Mean nearest-neighbour distances of crystals of three elements

For 19 crystals of three elements we calculated the mean nearest-neighbour distances with PET-MAD-S 1.6, running UPET, and the results are summarised below. The mean atomic mass follows from the formula alone and needs no calculation.

| crystal | structure | mean nearest-neighbour distance (Å) | mean atomic mass (u) |
|---|---|---|---|
| Pd3GePb2 | R-3m | 2.748 | 134.38 |
| Ba2HfS4 | I4/mmm | 2.669 | 83.06 |
| Al6SbN5 | P3m1 | 1.960 | 29.47 |
| CoNiSi2 | Pmn2_1 | 2.257 | 43.45 |
| HfPdBi | I4mm | 2.909 | 164.63 |
| ZrW2N3 | Cmc2_1 | 2.190 | 83.49 |
| Sc2PbS4 | Pnma | 2.641 | 60.76 |
| Cd2SnO4 | Pbam | 2.128 | 58.22 |
| ZrHfS4 | P-4m2 | 2.511 | 66.33 |
| InAlN2 | Pca2_1 | 1.954 | 42.45 |
| Ga7P3N4 | R3m | 2.057 | 45.50 |
| HfGeO4 | F-43m | 1.763 | 52.52 |
| Ti3NbO8 | C2/m | 1.973 | 30.37 |
| Si12GeC3 | R3 | 1.988 | 27.86 |
| MgBeC | half-Heusler | 2.131 | 15.11 |
| ZnNiSn8 | C222 | 2.726 | 107.38 |
| Zr3HfN4 | P-6m2 | 2.274 | 63.52 |
| Ti3WC4 | I4/mmm | 2.163 | 46.94 |
| CoPdO2 | R-3m | 1.919 | 49.34 |

- In most cases a crystal with a larger mean nearest-neighbour distance also has a higher mean atomic mass.
- Not every pair fits. MgBeC has a mean nearest-neighbour distance of 2.131 Å and HfGeO4 one of 1.763 Å, yet the mean atomic mass of MgBeC (15.11 u) is lower than that of HfGeO4 (52.52 u).
- Likewise, CoNiSi2 has a larger mean nearest-neighbour distance than Cd2SnO4 (2.257 Å and 2.128 Å respectively), although the mean atomic mass of CoNiSi2, 43.45 u, is lower than that of Cd2SnO4, 58.22 u.
- HfPdBi has the largest mean nearest-neighbour distance in the table (2.909 Å), and HfGeO4 the smallest mean nearest-neighbour distance (1.763 Å).